Calculations with PET-OMat-S in UPET were made for 11 crystals of space group P4/mmm, and the minimum optical phonon frequency, maximum zone-centre phonon frequency without LO shift and mean nearest-neighbour distance obtained from them are listed below.

```
crystal     min. optical phonon at Γ (cm⁻¹)  max. phonon at Γ, no LO shift (cm⁻¹)  mean nearest-neighbour distance (Å)
K3BaSe2Cl                               -43                                   145                               3.2328
AlCd7                                    30                                   153                               3.1129
CsRbSn2Cl6                              -35                                   224                               3.0326
GeSnTeSe                               -123                                    98                               2.9981
NbMo3                                   157                                   263                               2.7692
CuPt                                    156                                   220                               2.6658
Mn3Ni8Pt                                 95                                   280                               2.5181
Al3Ni5Ge2                                57                                   356                               2.5180
MnSi2                                   165                                   454                               2.3499
Ba2ZrMnO6                                89                                   627                               2.1870
Sr2MnPtO6                              -259                                   637                               2.1336
```

In this table, knowing the minimum optical phonon frequency of a crystal said little about its maximum zone-centre phonon frequency without LO shift. The minimum optical phonon frequency ranged from -259 cm⁻¹ for Sr2MnPtO6 to 165 cm⁻¹ for MnSi2. Negative values in the phonon table were read as imaginary frequencies. Where one appeared, the structure was taken to be unstable in the form considered.